**Density of states near the Fermi level and Fermi velocity for a set of crystals of two elements**

The table covers 11 crystals of two elements. Their density of states near the Fermi level and Fermi velocity were not measured but calculated, using PW91 as implemented in Elk. The crystal structures had been relaxed with PBE before these calculations.

```
crystal  structure  DOS within 0.2 eV of the Fermi level (states/eV per atom)  mean Fermi velocity (×10⁵ m/s)
ZnPt        P4/mmm                                                      0.227                            11.0
LaS      rock salt                                                      0.589                             6.8
LaSe     rock salt                                                      0.646                             6.4
MoP        WC type                                                      0.405                             6.0
LaTe     rock salt                                                      0.742                             6.0
TaAs     rock salt                                                      0.835                             5.9
TiMo2         Fmmm                                                      1.065                             4.5
TiTa          R-3m                                                      1.557                             4.0
TaAs     NiAs type                                                      0.314                             3.5
CoMo     CsCl type                                                      1.481                             3.3
CoPd     CsCl type                                                      1.630                             2.4
```

- In most pairs of crystals, the one with the higher Fermi velocity had the lower density of states near the Fermi level.
- An example that did not follow was LaTe against TaAs (NiAs type). The Fermi velocity was 6.0 ×10⁵ m/s for LaTe and 3.5 ×10⁵ m/s for TaAs (NiAs type), yet the density of states near the Fermi level of LaTe (0.742 states/eV per atom) was higher than that of TaAs (NiAs type) (0.314 states/eV per atom).
- The series LaS 6.8 ×10⁵ m/s, LaSe 6.4 ×10⁵ m/s, LaTe 6.0 ×10⁵ m/s differed in only one element, taken from successive rows of one group, and its Fermi velocity decreased step by step.
- Of all entries, ZnPt had the highest Fermi velocity, at 11.0 ×10⁵ m/s, and CoPd the lowest, at 2.4 ×10⁵ m/s.